## Calculated Young's modulus and minimum optical phonon frequency of crystals of space group P3m1

I used VASP with PBEsol to calculate the Young's modulus and minimum optical phonon frequency of 13 crystals of space group P3m1, and the table lists the results.

| crystal | Young's modulus (GPa) | min. optical phonon at Γ (cm⁻¹) |
|---|---|---|
| ZnHg3Se2S2 | 43.97 | 19 |
| LaYS3 | 50.92 | 84 |
| Zn2HgTe3 | 51.21 | 24 |
| Be2Cd2TeSe3 | 58.62 | 26 |
| NaLi5As2 | 58.85 | 75 |
| Ga6Sb2AsP3 | 101.14 | 35 |
| Ga2InAsN2 | 120.27 | 66 |
| MgSnN2 | 147.84 | 126 |
| MgGeN2 | 183.88 | 154 |
| MgSiN2 | 210.75 | 202 |
| AlBAsN | 250.51 | 129 |
| NbSi3C4 | 267.19 | 88 |
| Sc3Al2InN6 | 354.27 | 93 |

As a tendency, the minimum optical phonon frequency and the Young's modulus rise together: the crystals whose minimum optical phonon frequency is higher are mostly those whose Young's modulus is higher. Compared with Ga6Sb2AsP3, LaYS3 has a higher minimum optical phonon frequency, 84 cm⁻¹ against 35 cm⁻¹. Its Young's modulus, however, is lower: 50.92 GPa for LaYS3 and 101.14 GPa for Ga6Sb2AsP3. MgGeN2 and NbSi3C4 form another exception. In my results the minimum optical phonon frequency of MgGeN2 is 154 cm⁻¹ and that of NbSi3C4 is 88 cm⁻¹, making it the higher minimum optical phonon frequency of the two. The Young's modulus of MgGeN2, however, is 183.88 GPa, which is lower than the 267.19 GPa found for NbSi3C4.